## Crystals that contain germanium, calculated density, formation energy and mean nearest-neighbour distance

In the table below, 13 crystals that contain germanium are listed together with their density, formation energy and mean nearest-neighbour distance, which were calculated with SG4 using VASP. It should be noted that the mean atomic mass is taken from the formula rather than from the calculations.

| crystal | structure | density (g/cm³) | mean atomic mass (u) | formation energy (eV/atom) | mean nearest-neighbour distance (Å) |
|---|---|---|---|---|---|
| BaGaGeF | P4/nmm | 5.809 | 75 | -1.69 | 2.621 |
| ZrTi3Si3Ge | Pm | 5.242 | 49 | -0.89 | 2.510 |
| V2GeC | P6_3/mmc | 6.716 | 47 | -0.61 | 2.164 |
| V2GeC | R3m | 6.738 | 47 | -0.59 | 2.161 |
| ZrTa3Si3Ge | Pm | 10.395 | 99 | -0.58 | 2.521 |
| TaRuGe | P-6m2 | 13.024 | 118 | -0.43 | 2.585 |
| ZnCu2GeSe4 | I-4 | 5.644 | 73 | -0.32 | 2.387 |
| CdCu2GeSe4 | I-4 | 5.742 | 79 | -0.28 | 2.416 |
| MgGeP2 | I-42d | 3.037 | 40 | -0.25 | 2.373 |
| ZnCu2GeTe4 | Ama2 | 6.075 | 97 | -0.11 | 2.551 |
| MgGeSbAs | I2_12_12_1 | 4.443 | 73 | -0.07 | 2.542 |
| Cd2GeSnP4 | P1 | 4.756 | 68 | -0.01 | 2.391 |
| MgGeSb2 | I-42d | 4.569 | 85 | 0.02 | 2.682 |

The mean nearest-neighbour distance ranges from 2.161 Å for V2GeC (R3m) to 2.682 Å for MgGeSb2. Crystals with a higher mean atomic mass mostly have a larger mean nearest-neighbour distance as well. ZrTa3Si3Ge and BaGaGeF run against this tendency. Although ZrTa3Si3Ge has the higher mean atomic mass (99 u, compared with 75 u for BaGaGeF), its mean nearest-neighbour distance of 2.521 Å is smaller than the 2.621 Å of BaGaGeF. Similarly, the tendency is not reproduced in the comparison of ZnCu2GeSe4 with ZrTi3Si3Ge. Of the two, ZnCu2GeSe4 has the higher mean atomic mass (73 u, compared with 49 u for ZrTi3Si3Ge), while its mean nearest-neighbour distance (2.387 Å) is smaller than that of ZrTi3Si3Ge (2.510 Å).